What follows is a table of 8 films with (110) faces with their surface energy, minimum direct gap and electron affinity, each value calculated with PBEsol in VASP.

```
crystal	crystal structure	film	surface energy (J/m²)	minimum direct gap (eV)	electron affinity (eV)
GeSe2(110)	I-42d	8.1 Å	0.5	1.49	4.579
AlSb(110)	zinc blende	4.4 Å	0.5	1.51	3.810
GaSb(110)	zinc blende	17.3 Å	0.6	0.53	4.097
Mg3Zn2O5(110)	I4/mmm	8.5 Å	0.9	2.12	2.951
AgCl(110)	rock salt	21.2 Å	0.4	0.87	4.674
AlN(110)	rock salt	8.6 Å	3.4	1.05	3.537
LiAgCl2(110)	P4/mmm	13.3 Å	0.2	2.83	3.695
PbSnS2(110)	P4/mmm	11.7 Å	0.2	0.95	3.287
```

Between the surface energy and the electron affinity I can see no clear relation in this table.